Calculated density of states near the Fermi level and net spin moment per atom for crystals of space group R-3m

For 9 crystals of space group R-3m we computed the density of states near the Fermi level and net spin moment per atom with PBEsol in GPAW, and the results are collected in the table.

```
crystal    DOS within 0.2 eV of the Fermi level (states/eV per atom)  net moment per atom (μB)
Nb2FePt3                                                       1.299                       0.4
Fe2SO                                                          1.065                       1.6
Al2Ru5                                                         0.924                       0.2
In2Fe3                                                         0.849                       1.2
Fe3PtSiS2                                                      0.848                       0.8
FeAgO2                                                         0.842                       0.3
InFe6Si                                                        0.800                       1.4
Fe3Sn2                                                         0.560                       1.2
HfVS4                                                          0.461                       0.3
```

The highest density of states near the Fermi level belongs to Nb2FePt3 (1.299 states/eV per atom), the lowest density of states near the Fermi level to HfVS4 (0.461 states/eV per atom). We looked for a trend between the density of states near the Fermi level and the net spin moment per atom here and found none worth stating. In2Fe3 and FeAgO2 have almost the same density of states near the Fermi level, 0.849 states/eV per atom and 0.842 states/eV per atom, but their net spin moment per atom differs clearly, 1.2 μB against 0.3 μB.